### Computed surface energy and mean nearest-neighbour distance for films with (11-20) faces

Using PET-OMat-S as implemented in UPET 0.3.1, we computed the surface energy and mean nearest-neighbour distance of 11 films with (11-20) faces. The table below summarizes these values.

\begin{tabular}{lrrrr}
\hline
crystal & crystal structure & film & surface energy (J/m²) & mean nearest-neighbour distance (Å) \\
\hline
GeSn2Pb(11-20) & P3m1 & 9.2 Å & 0.32 & 2.77 \\
In3SbAs2(11-20) & P3m1 & 6.6 Å & 0.41 & 2.71 \\
GaCuTe2(11-20) & R-3m & 6.0 Å & 0.33 & 2.68 \\
GaSb(11-20) & wurtzite & 6.5 Å & 0.41 & 2.67 \\
Al2In3SbAs4(11-20) & R3m & 6.5 Å & 0.47 & 2.58 \\
Ge2Sn3C(11-20) & P3m1 & 8.1 Å & 0.45 & 2.44 \\
FeNi(11-20) & WC type & 8.6 Å & 2.43 & 2.44 \\
NiSnAs2(11-20) & R3m & 6.0 Å & 0.50 & 2.38 \\
BP(11-20) & wurtzite & 11.2 Å & 1.70 & 1.93 \\
CoPtO2(11-20) & R-3m & 7.0 Å & 1.35 & 1.93 \\
WSiC2(11-20) & R3m & 4.6 Å & 1.96 & 1.87 \\
\hline
\end{tabular}

The mean nearest-neighbour distance and the surface energy largely run against each other, so a larger mean nearest-neighbour distance mostly comes with a lower surface energy. An exception is FeNi(11-20): its mean nearest-neighbour distance is larger than that of CoPtO2(11-20) (2.44 Å against 1.93 Å), yet its surface energy is higher (2.43 J/m² against 1.35 J/m²). The largest mean nearest-neighbour distance in the table belongs to GeSn2Pb(11-20) (2.77 Å), and the smallest belongs to WSiC2(11-20) (1.87 Å).